The table below lists the maximum zone-centre phonon frequency without LO shift, band gap, density and volume per atom of 9 crystals of space group I-42m, all calculated with PBEsol in the unnamed plane-wave code.

<table>
<tr><th>crystal</th><th>max. phonon at Γ, no LO shift (cm⁻¹)</th><th>band gap (eV)</th><th>density (g/cm³)</th><th>volume per atom (Å³)</th></tr>
<tr><td>SrCaTi2O6</td><td>817</td><td>2.2</td><td>4.65</td><td>11.40</td></tr>
<tr><td>ScAl2InO6</td><td>876</td><td>1.7</td><td>5.35</td><td>9.61</td></tr>
<tr><td>Mg2ZnCdSe4</td><td>289</td><td>1.6</td><td>4.40</td><td>25.59</td></tr>
<tr><td>Ag3PS4</td><td>477</td><td>0.9</td><td>4.81</td><td>20.82</td></tr>
<tr><td>Zn2GaCuTe4</td><td>200</td><td>0.7</td><td>5.89</td><td>27.31</td></tr>
<tr><td>Zn2GaAgSe4</td><td>247</td><td>0.7</td><td>5.56</td><td>23.29</td></tr>
<tr><td>KTl2AsO4</td><td>747</td><td>0.5</td><td>6.33</td><td>19.23</td></tr>
<tr><td>SrLaZr2O6</td><td>705</td><td>0.0</td><td>6.12</td><td>13.69</td></tr>
<tr><td>HfCo4Ge6</td><td>340</td><td>0.0</td><td>8.88</td><td>14.45</td></tr>
</table>

HfCo4Ge6 has the highest density in the table, at 8.88 g/cm³. The lowest density belongs to Mg2ZnCdSe4, at 4.40 g/cm³. The band gap and the density mostly move in opposite directions here, with a larger band gap usually meaning a lower density. An example that does not fit is SrCaTi2O6, whose band gap of 2.2 eV is larger than the 1.6 eV of Mg2ZnCdSe4, while its density, at 4.65 g/cm³, is higher than the 4.40 g/cm³ of Mg2ZnCdSe4.

Whether all of these crystals can be made is not something these calculations show. Some of them exist only on paper.